Calculations with PET-MAD-S 1.6 in UPET provide the shear modulus, volume per atom and bulk modulus of the 19 crystals of space group P-62m compiled below.

```
crystal,shear modulus (GPa),volume per atom (Å³),bulk modulus (GPa)
K5AgTe3,3,43.8,10.62
K4GeCS6,8,28.1,22.09
Mg5Cd,21,21.9,40.78
NaScAg2As2,30,19.8,60.87
Ca3Ag3As2P,40,20.9,64.21
CaMgCuS3,6,20.7,64.36
CaCuAs,40,18.9,64.50
CaZrAg2Pb2,25,23.7,68.37
NaScAg2P2,36,18.3,68.76
YAgGe,49,20.7,83.73
ScTi5,24,18.6,91.45
Ti3In3Ir2,63,17.7,138.86
Hf5SnC6,100,15.0,169.30
Zr3VRu3Si2,98,16.2,175.02
ScRuB,96,13.0,179.91
Ta3V7C6,126,10.4,242.36
HfRuC,136,12.4,244.99
W2MoN3,123,10.1,325.17
Ta2WN3,172,11.2,328.53
```

For the majority of entries, a higher shear modulus is accompanied by a higher bulk modulus. Comparing Ca3Ag3As2P with ScTi5 gives a counterexample. The shear modulus of Ca3Ag3As2P (40 GPa) exceeds that of ScTi5 (24 GPa), while the bulk modulus of Ca3Ag3As2P (64.21 GPa) is lower than that of ScTi5 (91.45 GPa).